This table holds calculated density of states near the Fermi level and lattice parameter a for 9 crystals with the fluorite structure. The calculations used LDA and were run in SIESTA. The atomic mass column is taken from the formula. It was not calculated.

```
crystal	DOS within 0.2 eV of the Fermi level (states/eV per atom)	a (Å)	mean atomic mass (u)
CuCl2	1.3	5.9847	45
CoMo2	1.2	5.6343	84
PtW2	1.1	5.9859	188
NiO2	0.7	4.6059	30
AuGe2	0.5	6.1880	114
SiPb2	0.4	6.9513	147
PtSn2	0.3	6.4397	144
ZnGa2	0.3	5.9426	68
AuSb2	0.3	6.7522	147
```

The lattice parameter a ranges from 4.6059 Å for NiO2 to 6.9513 Å for SiPb2. Where the lattice parameter a is larger, the mean atomic mass is mostly higher too. An exception: CuCl2 has a larger lattice parameter a than CoMo2 (5.9847 Å against 5.6343 Å), yet its mean atomic mass of 45 u is lower than the 84 u of CoMo2. PtW2 and ZnGa2 are close in lattice parameter a (5.9859 Å, 5.9426 Å) but not in mean atomic mass (188 u, 68 u).